Calculated volume per atom and formation energy of crystals that contain tin

The table lists the volume per atom and formation energy of 10 crystals that contain tin, calculated with LDA in VASP.

```
crystal           volume per atom (Å³)  formation energy (eV/atom)
SrHf2SnO6 (Amm2)                  13.6                       −3.33
MgGe2SnO7 (C2)                    12.1                       −2.19
CuSnO2 (P4mm)                     14.7                       −1.09
HfSnTe2S2 (Pm)                    26.5                       −0.74
Sn5Se2S8 (P-3m1)                  22.4                       −0.49
InAuSn (Cm)                       23.4                       −0.22
Cd2GeSnAs4 (I-4)                  25.9                       −0.06
GeSnTe4 (I-4)                     32.5                        0.01
GaGe2Sn (Pmm2)                    20.1                        0.14
SiSnPb3 (R3m)                     34.2                        0.33
```

The largest volume per atom in the table belongs to SiSnPb3 (34.2 Å³). The smallest belongs to MgGe2SnO7 (12.1 Å³). As a rule, though not without exception, the crystals with a higher formation energy also show a larger volume per atom. GaGe2Sn and HfSnTe2S2 run against this tendency. The formation energy of GaGe2Sn is higher (0.14 eV/atom against −0.74 eV/atom), yet its volume per atom is smaller (20.1 Å³ against 26.5 Å³). For the 3 crystals that contain oxygen, the volume per atom averages 13.5 Å³. The remaining crystals average 26.4 Å³.

A slight underestimate of volume is typical of LDA, and the densities are accordingly somewhat higher than measured.